## Crystals of two elements compared by elastic constant C12 and Poisson's ratio

We calculated the elastic constant C12 and Poisson's ratio of 11 crystals of two elements with SevenNet-l3i5, using SevenNet, and list them in the table.

```
crystal    structure  C12 (GPa)  Poisson's ratio
NiB        CsCl type     361.50            0.471
YIn        CsCl type      56.65            0.431
AuPt7          Fm-3m     207.63            0.397
NbP        rock salt      50.67            0.384
FePt3     Cu3Au type     252.37            0.348
CeO2        fluorite      98.55            0.329
MgO           P6_3mc      96.86            0.321
NbP           I4_1md     173.18            0.278
NbN           I4_1md     195.72            0.274
BeSe     zinc blende      60.36            0.273
ZrC        rock salt     106.77            0.226
```

Of the crystals in the table, NiB has the highest elastic constant C12, at 361.50 GPa, while NbP (rock salt) has the lowest, at 50.67 GPa. The elastic constant C12 does not follow the Poisson's ratio in any clear way here. Although the Poisson's ratio of NbN (0.274) is close to that of BeSe (0.273), their elastic constants C12 differ clearly: 195.72 GPa against 60.36 GPa.